### Calculated density, formation energy and volume per atom of crystals that contain cobalt

The table lists the density, formation energy and volume per atom of 10 crystals that contain cobalt, calculated with SevenNet-0 in SevenNet. The column for mean atomic mass reflects only the formula of each crystal, not any calculated property.

| crystal | density (g/cm³) | formation energy (eV/atom) | mean atomic mass (u) | volume per atom (Å³) |
|---|---|---|---|---|
| Fe2CoNi3B6 (Amm2) | 7.147 | -0.3191 | 34.3 | 7.97 |
| Al2Co (CdI2 type) | 4.571 | -0.2799 | 37.6 | 13.67 |
| CoNi2Si6 (Immm) | 4.820 | -0.4184 | 38.3 | 13.20 |
| VCoS4 (Cmmm) | 4.167 | -0.4410 | 39.7 | 15.81 |
| LiCo6P4 (P-6m2) | 6.510 | -0.6632 | 44.0 | 11.23 |
| FeCo (C2/m) | 8.317 | -0.0515 | 57.4 | 11.46 |
| Co4Cu (Cm) | 8.920 | 0.0706 | 59.9 | 11.14 |
| FeCo2Ge (Heusler) | 8.681 | -0.2142 | 61.6 | 11.78 |
| Co3PdSiGe (Pm) | 8.688 | -0.3352 | 64.0 | 12.23 |
| Co3Ni4Sn4 (P3m1) | 9.120 | -0.0985 | 80.6 | 14.67 |

In most pairs of crystals, the one whose density is higher also has the higher formation energy. Take LiCo6P4 and Al2Co. The density of LiCo6P4 is higher, 6.510 g/cm³ against 4.571 g/cm³, but its formation energy, -0.6632 eV/atom, is lower than that of Al2Co, -0.2799 eV/atom. The formation energy ranges from -0.6632 eV/atom for LiCo6P4 to 0.0706 eV/atom for Co4Cu.